### Computed minimum direct gaps of crystals that contain indium

FLEUR was used to compute the minimum direct gaps of 10 crystals that contain indium with PBE. The table collects the results. These calculations start from structures that were already relaxed with LDA. No calculation went into the mean atomic mass. The formula determines it.

| crystal | minimum direct gap (eV) | mean atomic mass (u) |
|---|---|---|
| Sc2InN3 (P3m1) | 1.9 | 41 |
| ScAlInN3 (P3m1) | 2.3 | 38 |
| GaInO3 (R3c) | 2.1 | 47 |
| Ga4InN5 (R3m) | 0.8 | 46 |
| Al2InAs3 (P3m1) | 1.0 | 66 |
| LiInSe2 (I4/mcm) | 1.4 | 70 |
| AlInAs2 (R3m) | 0.7 | 73 |
| Sc8AlInN10 (P2/m) | 0.4 | 32 |
| ScInO3 (R-3) | 3.7 | 42 |
| Sc2AlInN4 (P2/m) | 1.5 | 36 |

There is no obvious pattern between the minimum direct gap and the mean atomic mass in these data. At the top for minimum direct gap stands ScInO3, with 3.7 eV. At the bottom stands Sc8AlInN10, with 0.4 eV.